# Minimum direct gaps of crystals that contain lead

This table gives 8 crystals that contain lead with their minimum direct gaps, calculated in Quantum ESPRESSO with PBE+U. Relaxation of the structures was done earlier, with PBEsol. The mean atomic mass column comes from the formula, not from the calculations.

\begin{tabular}{lrrr}
\hline
crystal & structure & mean atomic mass (u) & minimum direct gap (eV) \\
\hline
SrTi2PbO6 & I-42m & 48.7 & 2.37 \\
Sr2TiPbO6 & P4/mmm & 52.6 & 1.14 \\
SrZrTiPbO6 & Pmm2 & 53.0 & 3.15 \\
BaTiSnPbO6 & I-4 & 60.7 & 2.88 \\
ZrTiPb2O6 & P4mm & 64.9 & 2.92 \\
HfTiPb2O6 & P4/mmm & 73.7 & 2.36 \\
ZrHfPb2O6 & P4mm & 78.0 & 2.51 \\
TiPb3O5 & I4/mcm & 83.3 & 1.76 \\
\hline
\end{tabular}

Minimum direct gap is largest for SrZrTiPbO6 (3.15 eV) and smallest for Sr2TiPbO6 (1.14 eV). No clear relation between minimum direct gap and mean atomic mass shows in this table.